# Computed values for germanium vacancies: maximum shift of a host atom and outward shift of the neighbours

For each of 8 germanium vacancies, the table gives the maximum shift of a host atom and outward shift of the neighbours as calculated with PBE in GPAW.

| crystal | crystal structure | defect | max. shift of a host atom (Å) | mean outward shift of neighbours (Å) |
|---|---|---|---|---|
| Si4Ge4SnC | Cm | Ge vacancy (site 1 of 4), cell of 29 atoms | 0.64 | −0.39 |
| Ge9Sn | Cm | Ge vacancy (site 6 of 9), cell of 29 atoms | 0.42 | −0.34 |
| SiGe5 | P6_3mc | Ge vacancy (site 5 of 5), cell of 47 atoms | 0.35 | −0.31 |
| Si3Ge7 | R3m | Ge vacancy (site 6 of 7), cell of 29 atoms | 0.35 | −0.30 |
| SiGe3 | P6_3mc | Ge vacancy (next to 1 Ge and 3 Si), cell of 31 atoms | 0.53 | −0.14 |
| Si5Ge3 | R3m | Ge vacancy (site 3 of 3), cell of 31 atoms | 0.24 | −0.14 |
| ZnGeP2 | I-42d | Ge vacancy, cell of 31 atoms | 0.12 | −0.12 |
| Si2Ge3SnN8 | Pm | Ge vacancy (site 3 of 3), cell of 27 atoms | 0.34 | −0.06 |

The largest outward shift of the neighbours in the table belongs to the Ge vacancy in Si2Ge3SnN8, at −0.06 Å, and the smallest to the Ge vacancy in Si4Ge4SnC, at −0.39 Å. Where the outward shift of the neighbours is larger, the maximum shift of a host atom is generally smaller. The tendency does not hold for the Ge vacancy in SiGe3 and the Ge vacancy in SiGe5. Here the crystal with the larger outward shift of the neighbours, the Ge vacancy in SiGe3 (−0.14 Å against −0.31 Å), has the larger maximum shift of a host atom (0.53 Å against 0.35 Å).